Bulk modulus and Young's modulus for a set of crystals that contain oxygen

The table lists 12 crystals that contain oxygen together with their bulk modulus and Young's modulus, calculated with PET-OMAD-S in UPET.

```
crystal                    bulk modulus (GPa)  Young's modulus (GPa)
CdO (rock salt)                           138                    131
ZrSnO3 (cubic perovskite)                 164                    189
ScAgO2 (P6_3/mmc)                         134                     75
Co2PdPtO4 (C2/m)                          240                    251
ReMoO6 (P4mm)                             223                    283
CsO2 (I4/mmm)                              25                     17
RbKW2O6 (Fm-3m)                           207                    309
Li6MoSiO8 (Pm)                             63                     91
Na2TiWO6 (R3)                             117                    128
YAuO2 (P6_3/mmc)                          121                    139
YVO4 (I4_1/amd)                           133                    132
BaSrO2 (P-3m1)                             78                     90
```

The Young's modulus ranges from 17 GPa for CsO2 to 309 GPa for RbKW2O6. The Young's modulus and the bulk modulus tend to rise together across the table. An exception is Na2TiWO6 compared with ScAgO2. Although Na2TiWO6 has the higher Young's modulus, 128 GPa against 75 GPa, its bulk modulus of 117 GPa is lower than the 134 GPa of ScAgO2. A further exception is RbKW2O6, whose Young's modulus of 309 GPa is higher than the 251 GPa of Co2PdPtO4, while its bulk modulus of 207 GPa is lower than that of Co2PdPtO4 (240 GPa).

Whether each of these crystals can be synthesized is not decided by such calculations, and some are known only as computed structures.